## Computed distance to the site's neighbours and change in volume per atom for a set of point defects in crystals that contain tantalum

The table below lists the distance to the site's neighbours and change in volume per atom of 9 point defects in crystals that contain tantalum, all calculated with PET-MAD-S 1.6+D3(BJ) in UPET 0.3.1.

| crystal | crystal structure | defect | mean distance to neighbours (Å) | change in volume (%) |
|---|---|---|---|---|
| Ta3NbN4 | Cmm2 | 25% S | 2.347 | 11.143 |
| TaNbO5 | Pm | 10% Cl | 2.437 | 1.361 |
| TaNbAsP | Pc | 25% Se | 2.622 | 1.110 |
| TaNbP4 | Cm | Hf-doped, cell of 36 atoms | 2.793 | 0.816 |
| Ta2O5 | Pmmn | 12.5% Sb | 1.979 | -0.220 |
| MgTa2O6 | P4_2/mnm | Ti-doped, cell of 36 atoms | 1.970 | -0.261 |
| TaNbP2 | C2 | 11.1% Ti | 2.501 | -0.321 |
| TaNb3Sb4 | Cm | Mo-doped, cell of 32 atoms | 2.756 | -0.551 |
| Ta2S5 | Pmmn | W-doped, cell of 28 atoms | 2.320 | -1.279 |

There is no obvious trend linking distance to the site's neighbours to change in volume per atom among these crystals. Similar distances to the site's neighbours, 2.347 Å for Ta3NbN4 with 25% S and 2.320 Å for W-doped Ta2S5, go here with clearly different changes in volume per atom, 11.143 % and -1.279 %.